Table of band gap and effective electron mass for crystals that contain scandium

The following 10 crystals that contain scandium were calculated with PBEsol in VASP, and the table gives their band gap and effective electron mass.

\begin{tabular}{lrr}
\hline
crystal & band gap (eV) & electron mass (mₑ) \\
\hline
ScSbSe3 (Cc) & 0.39 & 0.36 \\
ScGa3Cu4O8 (P-3m1) & 0.96 & 0.50 \\
ScInO3 (R-3c) & 1.89 & 0.34 \\
ScGa2InO6 (P3m1) & 1.95 & 0.24 \\
Sc2Al3B3N8 (Pm) & 1.99 & 1.16 \\
ScAl7N8 (P3m1) & 2.97 & 1.00 \\
La2ScGaO6 (Fm-3m) & 3.03 & 0.60 \\
RbScO2 (R-3m) & 3.24 & 0.60 \\
Ca2ScAsO6 (I4/m) & 3.27 & 0.59 \\
YSc2AlO6 (R-3) & 4.38 & 1.74 \\
\hline
\end{tabular}

In general, the band gap is larger where the effective electron mass is larger. The relation is a tendency, not a rule. Sc2Al3B3N8 and Ca2ScAsO6 do not follow this tendency. Sc2Al3B3N8 has the larger effective electron mass (1.16 mₑ against 0.59 mₑ), but its band gap (1.99 eV) is smaller than that of Ca2ScAsO6 (3.27 eV). YSc2AlO6 has the largest band gap in this set (4.38 eV). The smallest value is that of ScSbSe3 (0.39 eV).

Measured band gaps are usually larger than those from PBEsol.